For 9 crystals of space group P1, the table gives the bulk modulus, shear modulus, transverse speed of sound and longitudinal speed of sound as calculated with MACE-MPA-0 in MACE 0.3.16.

```
crystal,bulk modulus (GPa),shear modulus (GPa),transverse speed of sound (km/s),longitudinal speed of sound (km/s)
Mg3ZnSi4N8,169.9,104.08,5.47,9.4
YScAl2N4,115.7,89.80,4.49,7.3
Si3CO8,46.3,28.76,3.69,6.3
Si3GeC2S2O2,44.3,35.41,3.58,5.8
W2MoTeO12,76.5,77.41,3.66,5.6
Si2GePbN4O2,79.9,43.71,3.00,5.3
Co3Cu2Ag2Rh,139.8,46.55,2.21,4.6
MgZnCd2TeSe3,42.2,16.24,1.83,3.6
Cs4Na3LiSi2O8,28.9,10.35,1.62,3.3
```

The shear modulus ranges from 10.35 GPa for Cs4Na3LiSi2O8 to 104.08 GPa for Mg3ZnSi4N8. A higher shear modulus generally goes with a higher bulk modulus. An exception: YScAl2N4, with a higher shear modulus than Co3Cu2Ag2Rh (89.80 GPa against 46.55 GPa), has a bulk modulus of 115.7 GPa, which is lower than the 139.8 GPa of Co3Cu2Ag2Rh. Averaged over the 3 crystals that contain nitrogen, the shear modulus is 79.20 GPa. Averaged over the others, it is 35.79 GPa.

Calculations of this kind do not show whether all of these crystals can be made. Some of them exist only on paper.